The entries of the following table give the volume per atom and minimum optical phonon frequency of 6 crystals of space group P4/mmm, as computed with PBE+D3 in VASP.

| crystal | volume per atom (Å³) | min. optical phonon at Γ (cm⁻¹) |
|---|---|---|
| NaSb | 25.14 | 113.27 |
| NaAs | 19.48 | 137.83 |
| LiBi | 23.00 | 189.44 |
| K2BrCl | 35.10 | 48.51 |
| NaBi | 27.83 | 96.13 |
| NaPb | 27.59 | 105.91 |

Sorting the crystals by volume per atom reveals a general tendency for the minimum optical phonon frequency to be lower where the volume per atom is larger. A counterexample is provided by LiBi, whose volume per atom of 23.00 Å³ is larger than the 19.48 Å³ of NaAs, while its minimum optical phonon frequency of 189.44 cm⁻¹ is higher than that of NaAs, which is 137.83 cm⁻¹. At 35.10 Å³, the volume per atom of K2BrCl is largest among these crystals, and at 19.48 Å³, that of NaAs is smallest. A steady rise of the volume per atom is seen in NaAs 19.48 Å³, NaSb 25.14 Å³, NaBi 27.83 Å³, a series whose members differ only in one element taken from successive rows of the same group.